## Calculated shear modulus, formation energy, bulk modulus and density for crystals that contain silicon

For 17 crystals that contain silicon, shear modulus, formation energy, bulk modulus and density were calculated with MACE-MPA-0 in MACE 0.3.16 and are given in the table.

| crystal | structure | shear modulus (GPa) | formation energy (eV/atom) | bulk modulus (GPa) | density (g/cm³) |
|---|---|---|---|---|---|
| Pd3Ir3Si2Ge | P-6 | 68 | -0.494 | 215.51 | 13.0 |
| W2Si3Ge | Imma | 184 | -0.246 | 275.91 | 10.4 |
| W3Si5Ge | Fmm2 | 189 | -0.283 | 287.76 | 10.2 |
| CoMoSi | P-62m | 109 | -0.462 | 261.78 | 8.2 |
| MnPdSi | P-62m | 57 | -0.448 | 132.33 | 7.5 |
| Fe3Co4Ni2Si3 | P-3m1 | 50 | -0.316 | 213.56 | 7.5 |
| Hf2SiGeO8 | P2/c | 90 | -3.062 | 207.83 | 7.1 |
| VCo3Si3Ge | R3 | 90 | -0.421 | 194.20 | 6.8 |
| ZnCdSiGeO6 | Pc | 104 | -1.786 | 205.59 | 6.4 |
| NbSi2 | P6_222 | 135 | -0.567 | 228.54 | 5.6 |
| HfTi3Si8 | Imm2 | 104 | -0.566 | 151.44 | 5.1 |
| Ti5Ni2PdSi8 | Pm | 39 | -0.526 | 123.26 | 5.0 |
| Cs2NaLiSiO4 | P1 | 13 | -2.186 | 36.87 | 3.9 |
| Ba2Si3 | Imm2 | 16 | -0.304 | 36.97 | 3.9 |
| SiGeSnO6 | P1 | 22 | -2.083 | 29.80 | 3.8 |
| Ca12SiSn3O4 | Im-3m | 44 | -1.652 | 60.12 | 3.4 |
| HfTiSi6O16 | C2 | 24 | -3.043 | 18.34 | 2.7 |

The shear modulus ranged from 13 GPa for Cs2NaLiSiO4 to 189 GPa for W3Si5Ge. A tendency showed between shear modulus and bulk modulus: the two mostly rose together. The comparison of HfTi3Si8 with Fe3Co4Ni2Si3 ran the other way. With 104 GPa against 50 GPa, HfTi3Si8 had the higher shear modulus, yet its bulk modulus of 151.44 GPa was lower than the 213.56 GPa of Fe3Co4Ni2Si3. Of the crystals listed, 7 contain germanium. Their mean shear modulus was 107 GPa, that of the others 59 GPa.